# Density of states near the Fermi level, work function and surface energy in a set of films that contain boron

The table below lists the density of states near the Fermi level, work function and surface energy of 8 films that contain boron, calculated with PBEsol in CP2K 2026.2.

\begin{tabular}{lrrrrr}
\hline
crystal & crystal structure & film & DOS within 0.2 eV of the Fermi level (states/eV per atom) & work function (eV) & surface energy (J/m²) \\
\hline
CoB(100) & Pnma & 5.1 Å & 0.76 & 3.9 & 3.493 \\
VCoB2(100) & I-4m2 & 5.9 Å & 0.74 & 4.6 & 4.092 \\
TiB(010) & Pnma & 6.1 Å & 0.67 & 3.9 & 3.490 \\
VReB4(11-20) & P-6m2 & 5.7 Å & 0.56 & 4.5 & 3.695 \\
LaNiBN(001) & P4/nmm & 14.9 Å & 0.49 & 2.2 & 1.004 \\
CoNiB2(001) & P2\_1/m & 16.0 Å & 0.49 & 4.6 & 2.668 \\
NiB(001) & Cmcm & 10.4 Å & 0.29 & 5.3 & 2.863 \\
AlBP2(100) & C2/m & 11.8 Å & 0.23 & 5.5 & 0.816 \\
\hline
\end{tabular}

The surface energy ranges from 0.816 J/m² for AlBP2(100) to 4.092 J/m² for VCoB2(100). In general, the density of states near the Fermi level is higher where the surface energy is higher. Against this tendency, NiB(001) has a higher surface energy than LaNiBN(001) (2.863 J/m² and 1.004 J/m²) but a lower density of states near the Fermi level (0.29 states/eV per atom and 0.49 states/eV per atom).